**Summary of calculated formation energies in crystals of three elements**

For 13 crystals of three elements, the table gives the formation energies. These are calculated values, obtained with r2SCAN in VASP. The mean atomic mass is included for reference and follows from the formula, not from any calculation.

<table>
<tr><th>crystal</th><th>formation energy (eV/atom)</th><th>mean atomic mass (u)</th></tr>
<tr><td>Zr3GeO8 (I4/mmm)</td><td>-3.018</td><td>39.52</td></tr>
<tr><td>MgCdO2 (R3m)</td><td>-1.991</td><td>42.18</td></tr>
<tr><td>HfTiN2 (Cm)</td><td>-1.971</td><td>63.59</td></tr>
<tr><td>MgZn4O5 (C2/m)</td><td>-1.855</td><td>36.58</td></tr>
<tr><td>LaAlS3 (cubic perovskite)</td><td>-1.662</td><td>52.41</td></tr>
<tr><td>TiTaC2 (P2/m)</td><td>-0.950</td><td>63.21</td></tr>
<tr><td>CoPtBr6 (R-3)</td><td>-0.521</td><td>91.68</td></tr>
<tr><td>Nb4As3C (P3m1)</td><td>-0.510</td><td>76.05</td></tr>
<tr><td>Pd2Pt4Ge3 (Amm2)</td><td>-0.459</td><td>134.56</td></tr>
<tr><td>ZnSn2S3 (P-3m1)</td><td>-0.431</td><td>66.50</td></tr>
<tr><td>HgSnSe (Cmme)</td><td>-0.263</td><td>132.76</td></tr>
<tr><td>K3In3Bi2 (P-6m2)</td><td>-0.158</td><td>109.96</td></tr>
<tr><td>Au4As5P (Cm)</td><td>-0.047</td><td>119.35</td></tr>
</table>

As a rule, the formation energy is higher where the mean atomic mass is higher, with some exceptions. The trend does not hold for Pd2Pt4Ge3 and K3In3Bi2. With 134.56 u against 109.96 u, Pd2Pt4Ge3 has the higher mean atomic mass, and still its formation energy, at -0.459 eV/atom, is lower than that of K3In3Bi2, at -0.158 eV/atom. In this table, Au4As5P has the highest formation energy, at -0.047 eV/atom, and Zr3GeO8 the lowest, at -3.018 eV/atom. Crystals that contain oxygen, 3 in this table, average -2.288 eV/atom in formation energy, while the others average -0.697 eV/atom.